## Calculated transverse speed of sound and shear modulus of crystals of space group Amm2 that contain sulfur

I calculated the transverse speed of sound and shear modulus of 10 crystals of space group Amm2 that contain sulfur with MACE-MPA-0, using MACE, and collect the results in the table below.

| crystal | transverse speed of sound (km/s) | shear modulus (GPa) |
|---|---|---|
| Cs2Y2Hg2SeS5 | 1.72 | 14.43 |
| Mg2Cd2SeS3 | 2.06 | 15.36 |
| Mg3ZnTeS3 | 2.27 | 15.50 |
| Mg2Zn2TeS3 | 2.32 | 18.64 |
| MgZnCd2S2O2 | 2.16 | 20.27 |
| MgZn3TeS3 | 2.29 | 20.99 |
| Cd2SeSO8 | 2.26 | 22.52 |
| SrHf2PbS6 | 2.12 | 26.37 |
| MgCdS2O8 | 2.84 | 29.38 |
| MgFeS2O8 | 3.42 | 36.82 |

The transverse speed of sound ranges from 1.72 km/s for Cs2Y2Hg2SeS5 to 3.42 km/s for MgFeS2O8. Crystals with a higher shear modulus tend to have a higher transverse speed of sound as well, although the trend is not strict. I find a departure from this tendency in SrHf2PbS6 and Mg2Zn2TeS3. The shear modulus is 26.37 GPa for SrHf2PbS6 and 18.64 GPa for Mg2Zn2TeS3, so it is higher for SrHf2PbS6, yet the transverse speed of sound of SrHf2PbS6, 2.12 km/s, is lower than the 2.32 km/s of Mg2Zn2TeS3. These calculations leave open whether each crystal can be made. Some of the structures exist only on paper.